## Results for crystals that contain germanium: mean nearest-neighbour distance and effective hole mass

The table lists the mean nearest-neighbour distance and effective hole mass of 7 crystals that contain germanium. All values were calculated with rev-vdW-DF2 in VASP.

```
crystal	structure	mean nearest-neighbour distance (Å)	hole mass (mₑ)
Ga2Ge4O11	P-1	1.76	3.8
ZnGeSn2O4	Cm	2.05	2.5
Y2Ge2O5	P-3m1	2.30	1.6
MgGe2O3	P4mm	2.02	1.3
Sc2GeSb2S7	P-3m1	2.63	0.7
Ge7SnTeSe5S2	Pm	2.56	0.5
AlGePS	P3m1	2.34	0.4
```

Of all crystals in the table, Sc2GeSb2S7 has the largest mean nearest-neighbour distance, at 2.63 Å. The smallest mean nearest-neighbour distance belongs to Ga2Ge4O11, at 1.76 Å. The table shows an inverse link. A larger mean nearest-neighbour distance mostly comes with a smaller effective hole mass. The tendency fails for Sc2GeSb2S7 and AlGePS. Of the two, Sc2GeSb2S7 has the larger mean nearest-neighbour distance, with 2.63 Å against 2.34 Å. But the effective hole mass of Sc2GeSb2S7 is larger: 0.7 mₑ against 0.4 mₑ.